Density and maximum atomic spin moment for crystals that contain manganese

Calculated values of density and maximum atomic spin moment for 16 crystals that contain manganese follow. Method: PBE. Program: VASP 6.6.1.

| crystal | structure | density (g/cm³) | max. spin moment of an atom (μB) |
|---|---|---|---|
| MnSnS3 | R3 | 4.25 | 4.031 |
| CaMnPb2 | I4/mmm | 7.81 | 3.733 |
| MnCuAg2 | P4/mmm | 8.80 | 3.864 |
| Mn6Co2CN | P4/mmm | 6.99 | 2.577 |
| MnGaPt | P6_3/mmc | 11.72 | 3.612 |
| MnCo2Pt | P4mm | 12.02 | 3.265 |
| MnBC | P-6m2 | 5.25 | 3.392 |
| Li2Mn3SbO8 | C2/m | 4.54 | 3.579 |
| Mn6Hg2CN | P4/mmm | 9.57 | 3.201 |
| Mn2HgO4 | Fddd | 7.03 | 3.539 |
| MnCoNi3Pd3 | P-4m2 | 9.67 | 3.816 |
| MnFe3Ni2Pd2 | P4mm | 8.92 | 3.540 |
| Mn4AlGaP4 | C2/m | 5.56 | 0.555 |
| Mn2CoCuSb2 | R3m | 7.49 | 3.749 |
| MnGaPt2 | Heusler | 14.19 | 3.768 |
| MnCoNi3Pt3 | Pmm2 | 13.77 | 3.624 |

Across these crystals, the maximum atomic spin moment does not follow the density in any clear way. Range of the density: from 4.25 g/cm³ for MnSnS3 to 14.19 g/cm³ for MnGaPt2.